For 8 crystals of space group P3m1 that contain nitrogen, the Drude plasma energy, elastic constant C13 and product of resistivity and mean free path were calculated with PBE, using VASP 6.6.1, and are collected in the following table.

| crystal | Drude plasma energy (eV) | C13 (GPa) | resistivity × mean free path (×10⁻¹⁶ Ω m²) |
|---|---|---|---|
| WMoN2 | 5.0 | 233.12 | 9.3 |
| TaNbN | 5.9 | 193.57 | 10.2 |
| AlMoN2 | 3.5 | 164.63 | 10.6 |
| AlWN2 | 3.4 | 150.28 | 12.0 |
| ZrWN | 4.9 | 167.67 | 13.5 |
| HfMoCN | 3.4 | 108.59 | 16.5 |
| NbMoCN | 3.4 | 173.68 | 21.0 |
| Al3PN2 | 2.3 | 80.88 | 46.5 |

The highest elastic constant C13 in the table is found for WMoN2 (233.12 GPa), and the lowest for Al3PN2 (80.88 GPa). The elastic constant C13 and the Drude plasma energy broadly rise together: the crystals with a higher elastic constant C13 mostly have a higher Drude plasma energy. This does not hold for NbMoCN and AlMoN2. The elastic constant C13 of NbMoCN is higher (173.68 GPa against 164.63 GPa), but its Drude plasma energy is lower, at 3.4 eV against 3.5 eV. For the 3 crystals that contain aluminium, the mean elastic constant C13 is 131.93 GPa. For the remaining ones, it is 175.33 GPa.